### Overview of minimum direct gap and effective electron mass in crystals that contain oxygen

The minimum direct gap and effective electron mass shown here for 9 crystals that contain oxygen come from RPBE calculations run in VASP 6.6.1. Relaxation of the structures had been done with r2SCAN in advance. No calculation is involved in the mean atomic mass, which is taken from the formula.

```
crystal     structure  minimum direct gap (eV)  mean atomic mass (u)  electron mass (mₑ)
Y2TaNbO8           C2                    4.016                 48.30               3.268
La2Zr2O7        Fd-3m                    4.096                 52.02               1.181
LaNbO4           Cmmm                    2.457                 49.30               0.823
Ba3ZrTi2O9       Pmm2                    2.556                 49.53               0.766
Mg2HfGeO6          R3                    4.515                 39.57               0.518
RbCa4AsO3       P-6m2                    1.893                 40.97               0.408
CsCa4AsO3       P-6m2                    2.057                 46.24               0.404
Mg2SiGeO6          R3                    4.017                 24.53               0.398
NaCa4AsO3       P-6m2                    1.180                 34.02               0.361
```

The table shows a tendency for a larger effective electron mass to go along with a higher mean atomic mass. One exception is Y2TaNbO8: its effective electron mass is larger than that of Ba3ZrTi2O9 (3.268 mₑ against 0.766 mₑ), yet its mean atomic mass is lower (48.30 u against 49.53 u).

Similarly, the effective electron mass of Mg2HfGeO6 (0.518 mₑ) is larger than that of CsCa4AsO3 (0.404 mₑ), and yet the mean atomic mass of Mg2HfGeO6, 39.57 u, is lower than the 46.24 u of CsCa4AsO3. Close in effective electron mass (0.404 mₑ and 0.398 mₑ), CsCa4AsO3 and Mg2SiGeO6 are clearly apart in mean atomic mass (46.24 u and 24.53 u).